Calculations with MACE-MPA-0+D3(BJ) in MACE 0.3.16 gave the Debye temperature and shear modulus shown below for 9 crystals of space group P1 that contain oxygen.

```
crystal	elastic Debye temperature (K)	shear modulus (GPa)
AlGa5In2O12	482	61.66
ZrTiSi2N4O2	501	44.10
HfSiGe2N4O2	389	41.73
Ti2SiGeN4O2	429	32.58
ZrSi3Ge2O12	361	23.80
SiGe2SnO8	309	21.12
Zn2Ag4Si2S5O3	231	15.60
Ge2SnS4O2	241	14.81
Ge2SnS5O	237	14.56
```

Sorting by Debye temperature shows a tendency: a higher Debye temperature is usually paired with a higher shear modulus. ZrTiSi2N4O2 departs from the tendency relative to AlGa5In2O12: a higher Debye temperature (501 K against 482 K) with a lower shear modulus (44.10 GPa against 61.66 GPa). These calculations do not show whether all of these crystals can be made. Some exist only on paper.